For 6 crystals that contain phosphorus, longitudinal speed of sound, elastic constant C33 and density of states near the Fermi level were calculated with VASP at the PBEsol level, and the results are collected below.

| crystal | structure | longitudinal speed of sound (km/s) | C33 (GPa) | DOS within 0.2 eV of the Fermi level (states/eV per atom) |
|---|---|---|---|---|
| BaZn2P2 | I4/mmm | 4.5 | 95 | 0.051 |
| AlGa2Sb2P | P3m1 | 4.8 | 123 | 0.046 |
| LiRuP | P-62m | 6.4 | 145 | 0.289 |
| Al2PN | P-4m2 | 8.6 | 161 | 0.103 |
| GaBAsP | R3m | 6.6 | 248 | 0.071 |
| TaNbP2 | P4/mmm | 5.9 | 473 | 0.693 |

For density of states near the Fermi level, the range runs from 0.046 states/eV per atom for AlGa2Sb2P up to 0.693 states/eV per atom for TaNbP2. Where the density of states near the Fermi level is higher, the elastic constant C33 is usually higher too. The trend does not hold for LiRuP and GaBAsP. Although LiRuP has the higher density of states near the Fermi level (0.289 states/eV per atom against 0.071 states/eV per atom), its elastic constant C33 is lower: 145 GPa against 248 GPa.